## Numerical results for crystals that contain tellurium: band gap and effective hole mass

Listed below are 17 crystals that contain tellurium with their band gap and effective hole mass, calculated in GPAW 26.7.0 at the TASK level. Before these calculations, all structures had been relaxed with PBEsol. The mean atomic mass requires no calculation. It is fixed by the formula.

```
crystal                mean atomic mass (u)  band gap (eV)  hole mass (mₑ)
K3TeF (Pm-3m)                            53           5.18           0.995
Y2TeO2 (I4/mmm)                          67           2.17           0.433
Zn2TeS (P-4m2)                           73           2.27           0.329
Zn2Be3CdTe3Se3 (P31m)                    74           2.69           0.392
Zn4Te2SeS (Amm2)                         78           2.26           0.310
Mg2Cd2TeSe3 (P3m1)                       80           2.53           0.580
Mg3ZnTe4 (Cm)                            81           3.10           0.513
In4TeS3 (Pm)                             85           1.07           0.489
Cd6TeSe3S2 (P31m)                        92           2.26           0.390
Zn6Te5Se (P3m1)                          92           2.02           0.291
Cu2HgSiTe3S (Cm)                         96           0.48           0.242
In2TeS (Pmn2_1)                          97           1.32           0.573
Ag2HgSiTe3S (Cm)                        107           1.00           0.267
Zn2HgTe2Se (I-4m2)                      111           1.32           0.221
ZnCd3Te4 (Cm)                           114           2.09           0.339
BeHg2Te2S (Imm2)                        116           0.58           0.165
Au2HgSiTe3S (Cm)                        130           0.62           0.193
```

Across the table, the band gap mostly increases with the effective hole mass. Compared with Zn2TeS, In2TeS has a larger effective hole mass (0.573 mₑ against 0.329 mₑ) but a band gap that is smaller (1.32 eV against 2.27 eV). This pair runs against the tendency.